Below are 14 crystals of space group Im-3m. Their maximum atomic spin moment and density of states near the Fermi level were calculated with PBE. The program was FLEUR MaX-R8.1. The structures used here come from an earlier relaxation with PBEsol. The mean atomic mass was not calculated. It is taken from the formula.

```
crystal   max. spin moment of an atom (μB)  mean atomic mass (u)  DOS within 0.2 eV of the Fermi level (states/eV per atom)
Ni7Ru                                  0.9                  64.0                                                        1.7
Ti3Co5                                 0.8                  54.8                                                        1.4
Cu3Ru5                                 1.2                  87.0                                                        1.4
Co7Ru                                  1.9                  64.2                                                        1.4
Ti4Al3Ru                               0.0                  46.7                                                        1.3
Fe7Ru                                  2.4                  61.5                                                        1.0
Ti3Ru5                                 0.9                  81.1                                                        0.9
Fe7Co                                  2.4                  56.2                                                        0.8
Mn3AlNi4                               3.4                  53.3                                                        0.8
FeMo7                                  2.1                  90.9                                                        0.7
Mn3AlIr4                               3.3                 120.1                                                        0.6
Ti3Fe5                                 2.4                  52.9                                                        0.6
Mn3AlCo4                               2.6                  53.4                                                        0.6
Mn3AlPt4                               3.7                 121.5                                                        0.6
```

Compare the maximum atomic spin moment with the density of states near the Fermi level. Where the maximum atomic spin moment is larger, the density of states near the Fermi level tends to be lower. An exception is Mn3AlNi4. Its maximum atomic spin moment of 3.4 μB is larger than the 2.4 μB of Ti3Fe5. Its density of states near the Fermi level of 0.8 states/eV per atom is higher than the 0.6 states/eV per atom of Ti3Fe5.